We calculated the lattice parameter a, density and formation energy of 7 crystals of space group R-3m that contain tin with vdW-DF-C09, running the calculations in SIESTA 5.4.2. The table gathers the results.

| crystal | a (Å) | density (g/cm³) | formation energy (eV/atom) |
|---|---|---|---|
| Zn4SnS5 | 3.66 | 5.10 | −0.72 |
| Hg4SnS5 | 3.92 | 8.49 | −0.47 |
| SnPb4S5 | 4.18 | 7.10 | −0.74 |
| Ti4AlW2Sn | 4.51 | 8.98 | −0.24 |
| Ti4Cr2AlSn | 4.42 | 5.98 | −0.16 |
| Cd4SnS5 | 3.89 | 5.83 | −0.72 |
| Ti4AlMo2Sn | 4.51 | 6.76 | −0.31 |

There is a tendency here, though not a strict law. A higher formation energy generally goes with a larger lattice parameter a. Zn4SnS5 and SnPb4S5 run against this tendency. Zn4SnS5 has the higher formation energy of the two (−0.72 eV/atom and −0.74 eV/atom), while its lattice parameter a is smaller (3.66 Å and 4.18 Å). In Zn4SnS5 3.66 Å, Cd4SnS5 3.89 Å, Hg4SnS5 3.92 Å, a single element is replaced by the next one down its group each time, and the lattice parameter a goes up with each replacement.